**Calculated maximum shift of a host atom, gap between filled and empty levels, defect formation energy and outward shift of the neighbours of sulfur vacancies**

The maximum shift of a host atom, gap between filled and empty levels, defect formation energy and outward shift of the neighbours in this table rest on calculations with PBEsol in VASP 6.6.1 and cover 7 sulfur vacancies.

| crystal | crystal structure | defect | max. shift of a host atom (Å) | gap between filled and empty levels (eV) | defect formation energy (eV) | mean outward shift of neighbours (Å) |
|---|---|---|---|---|---|---|
| LiYS2 | R-3m | S vacancy, cell of 27 atoms | 0.13 | 0.0 | 4.6 | 0.064 |
| Cd3TeSeS | P3m1 | S vacancy, cell of 23 atoms | 0.97 | 0.3 | 2.7 | -0.219 |
| Hf2Sn2SeS7 | Cm | S vacancy (site 3 of 5), cell of 23 atoms | 0.47 | 0.4 | 2.0 | 0.165 |
| Cd2TeS | P3m1 | S vacancy, −0.75% biaxial strain in the (0001) plane, cell of 35 atoms | 1.04 | 0.5 | 2.6 | -0.270 |
| NaS | P-62m | S vacancy (site 2 of 2), cell of 35 atoms | 0.30 | 1.1 | 0.6 | -0.196 |
| Li3BS3 | Pnma | S vacancy (site 2 of 2), cell of 27 atoms | 0.27 | 1.4 | 3.9 | -0.177 |
| ZnS | R3m | S vacancy (site 3 of 5), cell of 29 atoms | 0.53 | 2.1 | 3.7 | -0.265 |

In most pairs of crystals, the one with the larger outward shift of the neighbours has the smaller maximum shift of a host atom. Compared with the S vacancy in Li3BS3, the S vacancy in Hf2Sn2SeS7 has a larger outward shift of the neighbours (0.165 Å against -0.177 Å) and still a maximum shift of a host atom that is larger (0.47 Å against 0.27 Å).

These energies describe neutral defects. The pure elements serve as the source and sink for exchanged atoms.